The table lists the band gaps of 6 crystals of space group P2_1, calculated with mBJ in VASP 6.6.1. All calculations use structures relaxed beforehand with r2SCAN. The formula alone fixes the mean atomic mass, so this column is not a calculated result.

| crystal | band gap (eV) | mean atomic mass (u) |
|---|---|---|
| SnSiO4 | 4.522 | 35.1 |
| TaAlO4 | 4.318 | 45.3 |
| WMoO6 | 2.134 | 47.0 |
| ScTaO4 | 4.458 | 48.3 |
| ZrHfSn2O8 | 4.172 | 52.9 |
| Co2SiGe | 0.000 | 54.6 |

A larger band gap tends to go with a lower mean atomic mass in this table. The tendency does not hold between ScTaO4 and TaAlO4: the band gap is 4.458 eV for ScTaO4 and 4.318 eV for TaAlO4, but the mean atomic mass is 48.3 u for ScTaO4 and 45.3 u for TaAlO4, so ScTaO4 has the higher mean atomic mass. SnSiO4 and ScTaO4 have nearly the same band gap (4.522 eV and 4.458 eV) but clearly different values of the mean atomic mass (35.1 u and 48.3 u).